For 10 crystals of space group I-42d, the isotopically pure lattice thermal conductivity at 300 K, minimum direct gap and density were calculated with PBEsol, using Quantum ESPRESSO 7.5, and the results are collected in the table.

| crystal | lattice thermal conductivity at 300 K, single isotopes (W/(m K)) | minimum direct gap (eV) | density (g/cm³) |
|---|---|---|---|
| LiBO2 | 34.0 | 7.30 | 2.9 |
| NaBO2 | 10.1 | 6.43 | 3.2 |
| GaAlN2 | 101.6 | 2.83 | 4.7 |
| Mg2SeS | 11.1 | 2.82 | 2.7 |
| MgGeN2 | 65.8 | 2.59 | 4.4 |
| ScInN2 | 30.8 | 2.30 | 5.3 |
| CuPN2 | 14.1 | 2.01 | 5.4 |
| InBN2 | 27.2 | 1.88 | 6.7 |
| ZnGeN2 | 67.9 | 1.61 | 6.1 |
| AgBO2 | 7.7 | 1.59 | 6.9 |

In the isotopically pure lattice thermal conductivity at 300 K column, the top value is found for GaAlN2 and the bottom value for AgBO2, 101.6 W/(m K) and 7.7 W/(m K) respectively. In these data the isotopically pure lattice thermal conductivity at 300 K does not follow the minimum direct gap in any evident way. With a minimum direct gap of 1.61 eV for ZnGeN2 and 1.59 eV for AgBO2, the two crystals are almost alike in this respect, yet their isotopically pure lattice thermal conductivity at 300 K differs markedly, 67.9 W/(m K) compared with 7.7 W/(m K). Averaged over the 6 crystals that contain nitrogen, the isotopically pure lattice thermal conductivity at 300 K is 51.2 W/(m K), and over the remaining ones it is 15.7 W/(m K).